SevenNet-0 calculations in SevenNet give the bulk modulus and Debye temperature shown below for 11 crystals that contain hafnium. The mean atomic mass is not a calculated result but follows from the formula.

\begin{tabular}{lrrrr}
\hline
crystal & structure & mean atomic mass (u) & bulk modulus (GPa) & elastic Debye temperature (K) \\
\hline
Li7HfO6 & R3 & 23 & 77 & 507 \\
Ca4HfO6 & R-3c & 40 & 86 & 390 \\
HfWSiGeO8 & Imm2 & 49 & 230 & 509 \\
ZrHfSn2O8 & P-1 & 53 & 179 & 493 \\
HfTi2Nb2N5 & R3m & 53 & 271 & 509 \\
BaCaHf2O6 & P4/mmm & 63 & 164 & 476 \\
HfTiN2 & Cm & 64 & 286 & 507 \\
Hf3Nb3CrN7 & Cm & 69 & 285 & 411 \\
HfNF & Pmn2\_1 & 70 & 137 & 342 \\
Hf2MoCN2 & P-3m1 & 82 & 289 & 369 \\
ZrHfW3Mo & R3m & 153 & 212 & 230 \\
\hline
\end{tabular}

Averaged over the 5 crystals that contain oxygen, the Debye temperature is 475 K. For the rest it is 395 K. A higher mean atomic mass mostly goes with a lower Debye temperature. An exception: HfTiN2 has the higher mean atomic mass (64 u against 40 u for Ca4HfO6) but a higher Debye temperature (507 K against 390 K).